Here you will find calculated values of the mean nearest-neighbour distance and density for 8 crystals that contain aluminium. The calculations were done with MACE-MPA-0 in MACE 0.3.16. The column with the mean atomic mass is derived from the formula of each crystal rather than calculated.

```
crystal             mean atomic mass (u)  mean nearest-neighbour distance (Å)  density (g/cm³)
CaAl2Si2O8 (P-3c1)                 21.40                                 1.71             2.68
NbAlO4 (Pnc2)                      30.65                                 1.90             4.84
ScAlGa2N4 (P3m1)                   33.43                                 1.96             4.59
Lu2TiAlO6 (I4/m)                   52.08                                 1.96             8.18
Al3In2As5 (R3m)                    68.52                                 2.52             4.44
MnZnAl9Mo (P-6m2)                  38.26                                 2.63             3.97
AlW (Cmm2)                        105.41                                 2.66            11.32
Ti2Al3Si (Amm2)                    34.13                                 2.68             3.68
```

The largest mean nearest-neighbour distance in the table belongs to Ti2Al3Si, at 2.68 Å. The smallest belongs to CaAl2Si2O8, at 1.71 Å. As a general tendency, the mean nearest-neighbour distance is larger where the mean atomic mass is higher. Not every pair follows the trend. Al3In2As5, whose mean atomic mass is higher than that of Ti2Al3Si (68.52 u versus 34.13 u), has a mean nearest-neighbour distance of 2.52 Å, which is smaller than the 2.68 Å found for Ti2Al3Si.